Here we turn to 10 crystals of three elements. Their density, minimum direct gap and mean nearest-neighbour distance, as listed in the table, come from calculations with r2SCAN+rVV10 performed in VASP.

```
crystal  structure  density (g/cm³)  minimum direct gap (eV)  mean nearest-neighbour distance (Å)
Pb2TeSe     P4/mmm            8.139                    0.324                               3.1638
WMo3Te8       Imm2            8.007                    1.029                               2.7242
SnPbCl4       R-3m            4.402                    2.996                               2.8783
Si2GeSn      P-4m2            4.258                    0.447                               2.4722
Si7GeC8       P3m1            3.614                    3.743                               1.8886
GaB2N3        C2/m            3.540                    2.860                               1.4934
Al2SbP       P-4m2            3.500                    0.893                               2.4717
Mg4ZrN4      P-43m            3.455                    3.466                               2.0951
Al2AsP       P-4m2            3.084                    1.731                               2.4021
CaH2O2       P-3m1            2.348                    4.879                               1.2460
```

Of the crystals listed, Pb2TeSe has the highest density, at 8.139 g/cm³, and CaH2O2 the lowest, at 2.348 g/cm³. A larger mean nearest-neighbour distance generally goes along with a higher density in this table. The tendency is not without exceptions. Thus Al2AsP has a larger mean nearest-neighbour distance than GaB2N3 (2.4021 Å against 1.4934 Å), yet its density is lower: 3.084 g/cm³ compared with 3.540 g/cm³. Another departure concerns Al2SbP, whose mean nearest-neighbour distance of 2.4717 Å is larger than the 1.8886 Å of Si7GeC8. Even so, the density of Al2SbP (3.500 g/cm³) is lower than that of Si7GeC8 (3.614 g/cm³).